## Computed maximum shift of a host atom and maximum gap near the Fermi level of selected calcium vacancies

Using PBE as implemented in the unnamed code, the maximum shift of a host atom and maximum gap near the Fermi level of 8 calcium vacancies were calculated. The results are shown below.

| crystal | crystal structure | defect | max. shift of a host atom (Å) | max. gap near the Fermi level (eV) |
|---|---|---|---|---|
| Ca3PbF8 | P4/mmm | Ca vacancy (site 2 of 2), cell of 23 atoms | 0.7 | 3.0 |
| Ca4LiGaAs4 | Cm | Ca vacancy (6-fold site), cell of 29 atoms | 0.3 | 0.2 |
| Ca3BAsO3 | P6_3/mmc | Ca vacancy (6-fold site), cell of 47 atoms | 0.2 | 2.2 |
| CaClF | P4/nmm | Ca vacancy, cell of 47 atoms | 0.2 | 5.9 |
| CsCaCl3 | Cmmm | Ca vacancy, −1.5% biaxial strain in the (110) plane, cell of 29 atoms | 0.2 | 5.4 |
| CaF2 | fluorite | Ca vacancy, cell of 23 atoms | 0.2 | 7.3 |
| CaCrO4 | I4_1/amd | Ca vacancy, cell of 35 atoms | 0.1 | 2.3 |
| CaTe | rock salt | Ca vacancy, cell of 31 atoms | 0.0 | 1.7 |

The maximum gap near the Fermi level does not follow the maximum shift of a host atom in any clear way here. Averaged over the 3 crystals that contain fluorine, the maximum shift of a host atom is 0.4 Å, compared with 0.2 Å for the rest. The maximum shift of a host atom is largest for the Ca vacancy in Ca3PbF8 and smallest for the Ca vacancy in CaTe, with values of 0.7 Å and 0.0 Å.